Table of net spin moment per atom, density of states near the Fermi level and work function for films with (0001) faces

This section collects net spin moment per atom, density of states near the Fermi level and work function for 14 films with (0001) faces. All values are my own PBE results from VASP.

| crystal | crystal structure | film | net moment per atom (μB) | DOS within 0.2 eV of the Fermi level (states/eV per atom) | work function (eV) |
|---|---|---|---|---|---|
| Ni(0001) | hcp | 10.2 Å | 0.611 | 2.066 | 5.07 |
| TbY2(0001) | – | 9 Å, Y at the surface | 2.317 | 3.062 | 3.46 |
| Co3Cu2(0001) | – | 10 Å, Cu at the surface | 0.983 | 0.857 | 4.93 |
| NiRhIr(0001) | – | 13 Å, Rh at the surface | 0.418 | 1.452 | 5.20 |
| Fe3CoPd(0001) | – | 8 Å, Pd at the surface | 2.056 | 0.997 | 4.40 |
| Mn3Sn(0001) | P6_3/mmc | 6.5 Å | 2.487 | 1.141 | 4.27 |
| Fe3Co2(0001) | – | 8 Å, Co at the surface | 2.288 | 0.851 | 4.31 |
| Co(0001) | hcp | 12.1 Å | 1.662 | 0.866 | 4.93 |
| Co5Ni2(0001) | – | 14 Å, Ni at the surface | 1.330 | 1.101 | 4.86 |
| Al2Co3(0001) | – | 10 Å, Al at the surface | 0.859 | 0.889 | 4.00 |
| TiAg2(0001) | – | 14 Å, Ti at the surface | 0.305 | 0.883 | 4.38 |
| Fe4CoNi2(0001) | R-3m | 5.7 Å | 2.134 | 1.067 | 3.75 |
| GaRu3(0001) | P6_3/mmc | 4.4 Å | 0.000 | 1.232 | 4.81 |
| CoCu2(0001) | P-3m1 | 6.3 Å | 0.520 | 1.095 | 4.89 |

Sorting by net spin moment per atom does not bring the density of states near the Fermi level into any clear order.